Calculated Grüneisen parameter and density for crystals that contain silver

This table contains calculated values of the Grüneisen parameter and density for 11 crystals that contain silver. The calculations were made with PBEsol in VASP.

| crystal | structure | Grüneisen parameter at 300 K | density (g/cm³) |
|---|---|---|---|
| TaAgO3 | R-3c | 1.754 | 9.35 |
| Al2CuAg | P2/m | 2.280 | 6.33 |
| In2CuAgTe4 | I-4 | 0.750 | 6.05 |
| SrAg2Si2 | I4/mmm | 1.870 | 6.10 |
| Ti2Ag | I4/mmm | 1.534 | 6.81 |
| K2AgP | Cmcm | 1.471 | 3.29 |
| AgPt | P-3m1 | 2.534 | 16.07 |
| ScAlAg2 | Heusler | 2.062 | 6.92 |
| TlAgSe | Pnma | 2.290 | 9.25 |
| Ag3Rh | Cu3Au type | 2.316 | 11.22 |
| InAg2Au | P-3m1 | 2.970 | 12.03 |

Where the density is higher, the Grüneisen parameter is usually larger too. This does not hold for TaAgO3 and Al2CuAg. The density of TaAgO3 is higher, 9.35 g/cm³ against 6.33 g/cm³, while its Grüneisen parameter is smaller, 1.754 against 2.280.